## Computed mean nearest-neighbour distance, density and band gap for crystals that contain magnesium

The table that follows gathers 18 crystals that contain magnesium together with their mean nearest-neighbour distance, density and band gap. The values are not measured but calculated, with PW91 as implemented in SIESTA.

| crystal | mean nearest-neighbour distance (Å) | density (g/cm³) | band gap (eV) |
|---|---|---|---|
| MgZrAl2O6 (P4/mmm) | 1.971 | 4.51 | 1.88 |
| MgH2 (Pnma) | 1.994 | 1.75 | 1.96 |
| Mg2Zn2HgO5 (R3m) | 2.017 | 5.72 | 0.16 |
| MgSn2O5 (Cmcm) | 2.066 | 5.11 | 1.45 |
| MgSc4ZnO8 (F-43m) | 2.072 | 3.86 | 3.61 |
| MgSnO2 (R-3m) | 2.293 | 5.48 | 0.34 |
| MgSiAs2 (I-42d) | 2.464 | 3.43 | 1.33 |
| Mg3Cd2TeS4 (R3m) | 2.543 | 3.48 | 0.42 |
| Mg3As2 (Pn-3m) | 2.713 | 3.01 | 0.37 |
| MgZn2 (cubic Laves) | 2.725 | 5.32 | 0.00 |
| MgTe (wurtzite) | 2.832 | 3.60 | 2.41 |
| MgW2 (cubic Laves) | 2.845 | 11.81 | 0.00 |
| Li2Mg (Cmcm) | 2.943 | 1.03 | 0.00 |
| Mg5Ag (R32) | 3.074 | 3.03 | 0.00 |
| Lu2MgAl (Heusler) | 3.110 | 7.19 | 0.00 |
| Mg5In (R32) | 3.182 | 2.84 | 0.00 |
| KMgSb (P4/nmm) | 3.184 | 3.14 | 1.28 |
| KMgBi (P4/nmm) | 3.253 | 4.37 | 0.40 |

No crystal in the table exceeds MgW2 in density (11.81 g/cm³), and none falls below Li2Mg (1.03 g/cm³). I have looked for a pattern linking mean nearest-neighbour distance and density in these data and found none that is clear. Although the mean nearest-neighbour distance of MgTe (2.832 Å) is close to that of MgW2 (2.845 Å), their densities differ markedly, at 3.60 g/cm³ and 11.81 g/cm³.